## Table: effective electron mass and band gap of crystals of space group R-3

For 7 crystals of space group R-3, the table lists effective electron mass and band gap. These are calculated values, obtained with PBE in VASP 6.6.1. I should mention that the crystal structures were relaxed beforehand with PBEsol, not with the method used here. I worked out the mean atomic mass from each formula, so it isn't a product of the calculations.

```
crystal,electron mass (mₑ),band gap (eV),mean atomic mass (u)
La4ZrHf2O12,2.4,4.14,62.9
La4Zr2HfO12,1.5,4.14,58.3
ZnCdC2O6,0.7,3.37,29.8
Li2TaNbO6,0.6,2.89,38.4
Ba2TaBiO6,0.5,2.51,76.1
Al3InO6,0.4,3.71,29.2
AlInS3,0.1,1.55,47.6
```

The table suggests that the band gap tends to be larger in crystals whose effective electron mass is larger, at least as a rule. The trend breaks down for Li2TaNbO6 and Al3InO6. Although Li2TaNbO6 has the larger effective electron mass of the two (0.6 mₑ and 0.4 mₑ), its band gap is smaller than that of Al3InO6 (2.89 eV and 3.71 eV). The effective electron mass is largest for La4ZrHf2O12, at 2.4 mₑ, and smallest for AlInS3, at 0.1 mₑ.